### Mean nearest-neighbour distance and electron affinity of films with (110) faces, calculated values

I calculated the mean nearest-neighbour distance and electron affinity of 9 films with (110) faces with revPBE in SIESTA. The results are in the table.

| crystal | crystal structure | film | mean nearest-neighbour distance (Å) | electron affinity (eV) |
|---|---|---|---|---|
| Ga2SbAs(110) | – | 8 Å, Sb at the surface | 2.5204 | 3.435 |
| GaAs(110) | – | 8 Å, As at the surface | 2.4887 | 3.588 |
| Ga2AsP(110) | – | 8 Å, P at the surface | 2.4279 | 3.782 |
| CdBiS2Br(110) | C2/m | 7.8 Å | 2.6311 | 4.061 |
| CuInS2(110) | I-42d | 7.9 Å | 2.3619 | 4.311 |
| BeTe(110) | zinc blende | 5.9 Å | 2.4367 | 4.345 |
| TiO2(110) | C2/m | 10.7 Å | 1.8379 | 4.369 |
| Ga2AsN(110) | – | 8 Å, N at the surface | 2.1373 | 4.651 |
| BP(110) | zinc blende | 6.4 Å | 1.9411 | 4.932 |

Crystals with a larger mean nearest-neighbour distance mostly have a smaller electron affinity, though not without exceptions. CdBiS2Br(110) and GaAs(110) go against this. The mean nearest-neighbour distance of CdBiS2Br(110) is larger (2.6311 Å against 2.4887 Å), but its electron affinity is larger (4.061 eV against 3.588 eV). The mean nearest-neighbour distance is largest for CdBiS2Br(110) (2.6311 Å) and smallest for TiO2(110) (1.8379 Å).